Crystals of space group Amm2 that contain tin: formation energy, mean nearest-neighbour distance and density

The following values of the formation energy, mean nearest-neighbour distance and density refer to 8 crystals of space group Amm2 that contain tin and were obtained from PET-OMat-S calculations performed with UPET 0.3.1. The mean atomic mass is included for reference. It is derived from the composition, not calculated.

| crystal | formation energy (eV/atom) | mean nearest-neighbour distance (Å) | mean atomic mass (u) | density (g/cm³) |
|---|---|---|---|---|
| Si3Ge2SnC2 | 0.409 | 2.093 | 46.5 | 4.575 |
| GaCu2Ag4Sn | 0.038 | 2.803 | 93.4 | 9.170 |
| TiMn5Sn2 | −0.021 | 2.531 | 70.0 | 7.983 |
| In5Ni3Sn3Sb | −0.083 | 2.700 | 102.3 | 7.384 |
| Mg6SnP | −0.086 | 2.838 | 36.9 | 2.757 |
| Zr3Ta3Sn4 | −0.111 | 2.855 | 129.1 | 10.062 |
| Ag2HgSnSe2S2 | −0.235 | 2.547 | 94.6 | 5.787 |
| La2Zn6GeSn2 | −0.395 | 2.720 | 89.1 | 6.870 |

Among the crystals listed, Zr3Ta3Sn4 has the highest density, at 10.062 g/cm³, and Mg6SnP the lowest, at 2.757 g/cm³. In general, a higher mean atomic mass goes together with a higher density in this set, although the relation is not strict. One departure from this pattern concerns Ag2HgSnSe2S2 and TiMn5Sn2. The mean atomic mass of Ag2HgSnSe2S2 is higher (94.6 u against 70.0 u), while its density is lower (5.787 g/cm³ against 7.983 g/cm³). Ag2HgSnSe2S2 has heavier atoms than TiMn5Sn2 and is nevertheless less dense. The explanation lies in the space they occupy, with a volume per atom of 27.2 Å³ compared with 14.6 Å³. A further exception is In5Ni3Sn3Sb, whose mean atomic mass is higher than that of GaCu2Ag4Sn (102.3 u against 93.4 u), yet whose density, at 7.384 g/cm³, is lower than the 9.170 g/cm³ found for GaCu2Ag4Sn. The density of In5Ni3Sn3Sb is below that of GaCu2Ag4Sn even though its atoms are heavier. This follows from the volume per atom, which is 23.0 Å³ for In5Ni3Sn3Sb and 16.9 Å³ for GaCu2Ag4Sn. The mean atomic mass hardly distinguishes GaCu2Ag4Sn (93.4 u) from Ag2HgSnSe2S2 (94.6 u), whereas the density does, being 9.170 g/cm³ for the former and 5.787 g/cm³ for the latter.